Crystals that contain gallium: minimum direct gaps

Calculations with HSE06 in the unnamed code provided the minimum direct gaps for the 20 crystals that contain gallium in the following table. All calculations use structures relaxed beforehand with PBE. Mean atomic masses were obtained from the formulas, not from the calculations.

| crystal | structure | minimum direct gap (eV) | mean atomic mass (u) |
|---|---|---|---|
| ScGa3C3 | P6_3/mmc | 2.4 | 41 |
| Sc3GaN4 | P-43m | 3.2 | 33 |
| Sc3Ga2N5 | C2/m | 2.7 | 34 |
| Sc3GaN4 | I4/mmm | 1.7 | 33 |
| GaCd2CuS4 | I-42m | 1.8 | 61 |
| Al3GaInAs5 | R3m | 1.1 | 64 |
| Al2GaInSb4 | P-4m2 | 1.0 | 91 |
| Ga3InO6 | R-3 | 3.5 | 42 |
| GaAgAsCl | I2_12_12_1 | 1.6 | 72 |
| ZrGa2WO8 | Amm2 | 4.9 | 45 |
| GaAlAs2 | P-4m2 | 1.7 | 62 |
| Zn2Ga2CdO6 | R3m | 1.9 | 44 |
| GaInAsP | R3m | 0.9 | 73 |
| GaIn4P5 | I-4m2 | 1.4 | 68 |
| Ga3In2P5 | C2 | 1.9 | 59 |
| Sc4GaN5 | C2/m | 2.4 | 32 |
| GaIn4As5 | I-4m2 | 0.2 | 90 |
| Ga3In2As5 | C2 | 0.6 | 81 |
| AlGa2N3 | P6_3mc | 3.6 | 35 |
| Ba2NbGaO6 | Pmm2 | 2.8 | 53 |

- Among these crystals, the largest minimum direct gap belongs to ZrGa2WO8, at 4.9 eV, and the smallest to GaIn4As5, at 0.2 eV.
- On the whole, the mean atomic mass runs against the minimum direct gap, with a larger minimum direct gap usually accompanied by a lower mean atomic mass.
- One case against the tendency: Ba2NbGaO6, with a larger minimum direct gap than Sc3GaN4 (I4/mmm) (2.8 eV against 1.7 eV), has a mean atomic mass of 53 u, which is higher than the 33 u of Sc3GaN4 (I4/mmm).
- A mean minimum direct gap of 3.3 eV holds for the 4 crystals that contain oxygen, against 1.8 eV for all others.